Maximum atomic spin moment and Fermi velocity of crystals that contain palladium

The table below lists the maximum atomic spin moment and Fermi velocity of 13 crystals that contain palladium, all calculated with r2SCAN in Quantum ESPRESSO. The atomic positions and cell shapes come from an earlier relaxation with PBEsol.

| crystal | structure | max. spin moment of an atom (μB) | mean Fermi velocity (×10⁵ m/s) |
|---|---|---|---|
| NiPd | P-3m1 | 0.9 | 2.3 |
| FeCoNiPd | Pmmm | 3.3 | 4.2 |
| Fe2PdPt | I4/mmm | 3.3 | 5.1 |
| FeNiPdPt | Pmmm | 3.6 | 4.1 |
| MnCoNiPd | Pmm2 | 3.8 | 4.3 |
| Ni2PdPt | Pmm2 | 0.9 | 2.6 |
| MnFeNiPd | P4mm | 3.9 | 4.4 |
| BaMnPd2 | P4/mmm | 4.3 | 5.0 |
| CoPd | P4/mmm | 2.2 | 4.1 |
| FePd | CsCl type | 3.4 | 3.5 |
| MnCoPdPt | Pmmm | 4.0 | 4.4 |
| FePdPt2 | Pmmm | 3.5 | 4.9 |
| Ni2Pd | CdI2 type | 0.9 | 2.9 |

- There is a tendency for the maximum atomic spin moment and the Fermi velocity to rise together: crystals with a larger maximum atomic spin moment usually have a higher Fermi velocity.
- MnCoNiPd and Fe2PdPt go against the tendency. Although the maximum atomic spin moment of MnCoNiPd is larger (3.8 μB versus 3.3 μB), its Fermi velocity is lower than that of Fe2PdPt (4.3 ×10⁵ m/s versus 5.1 ×10⁵ m/s).
- The 4 crystals that contain manganese have a mean maximum atomic spin moment of 4.0 μB, the others one of 2.4 μB.